The table lists 10 crystals of space group R3 that contain oxygen with their maximum atomic spin moment, density and mean nearest-neighbour distance. All values were calculated with PBE in VASP.

| crystal | max. spin moment of an atom (μB) | density (g/cm³) | mean nearest-neighbour distance (Å) |
|---|---|---|---|
| TiMn3O6 | 4.19 | 4.869 | 1.9397 |
| GaFeBi2O6 | 3.93 | 8.242 | 2.0263 |
| Cr3FeO6 | 3.80 | 5.183 | 1.9539 |
| CrFe3O6 | 3.67 | 5.216 | 1.9422 |
| Ni2PtTeO6 | 1.54 | 7.706 | 2.0687 |
| Ni3TeO6 | 1.51 | 6.228 | 2.0090 |
| Ni2CuTeO6 | 1.45 | 6.224 | 2.0016 |
| HfMnNi2O6 | 1.30 | 7.226 | 1.9598 |
| V3InO6 | 1.24 | 2.607 | 1.7735 |
| Sc2FeCoO6 | 1.18 | 4.897 | 1.9642 |

At the top of the range lies Ni2PtTeO6, with a mean nearest-neighbour distance of 2.0687 Å. At the bottom lies V3InO6, with 1.7735 Å. A trend is visible. Crystals with a larger mean nearest-neighbour distance mostly show a higher density. Ni2CuTeO6 is an exception. Its mean nearest-neighbour distance is larger than that of HfMnNi2O6 (2.0016 Å against 1.9598 Å). Yet its density, 6.224 g/cm³, is lower than that of HfMnNi2O6, 7.226 g/cm³. Sc2FeCoO6 is a further exception. Its mean nearest-neighbour distance is larger than that of CrFe3O6, 1.9642 Å against 1.9422 Å. Yet its density is lower, 4.897 g/cm³ against 5.216 g/cm³.